Density, volume per atom and formation energy of crystals that contain nickel: calculated values

For 15 crystals that contain nickel, the density, volume per atom and formation energy were calculated with PET-OMat-S using UPET, and the values are given below.

```
crystal               density (g/cm³)  volume per atom (Å³)  formation energy (eV/atom)
FeNi3 (R-3m)                     8.77                 10.98                     -0.0136
InNi2Au2 (P3m1)                 12.78                 16.27                      0.1798
Mg4CoNiIr10B4 (P4/m)            14.02                 12.91                     -0.3795
CoNiP (P-62m)                    7.62                 10.79                     -0.4980
Ti3NbAl6Ni2 (P2/m)               4.76                 14.99                     -0.4475
AlNi (P4/nmm)                    5.64                 12.61                     -0.4319
LaGa2Ni (Cmmm)                   6.99                 20.03                     -0.6165
CoNiCuAgSn4 (Pm)                 8.22                 19.29                     -0.0567
InNi (P6/mmm)                    8.22                 17.53                     -0.1889
FeCoNi2B2 (Fmm2)                 8.03                  8.75                     -0.2626
GaNi (CsCl type)                 8.63                 12.35                     -0.3528
Al3NiRu2 (P-3m1)                 7.28                 13.00                     -0.7041
InNi3Pd3Sn (Pmm2)                9.39                 16.10                      0.0989
Ni6Si2B (P-62m)                  7.53                 10.27                     -0.4766
NiCu3 (Pmmm)                     9.02                 11.47                      0.0085
```

Crystals with a higher density tend to have a higher formation energy as well. Against the trend, a higher density is found for Mg4CoNiIr10B4 than for FeNi3 (14.02 g/cm³ and 8.77 g/cm³), whereas the formation energy of Mg4CoNiIr10B4 is lower: -0.3795 eV/atom, compared with -0.0136 eV/atom. Of all entries, Mg4CoNiIr10B4 has the highest density, at 14.02 g/cm³, while Ti3NbAl6Ni2 has the lowest, at 4.76 g/cm³. A mean density of 5.89 g/cm³ is found for the 3 crystals that contain aluminium, compared with 9.10 g/cm³ for the rest.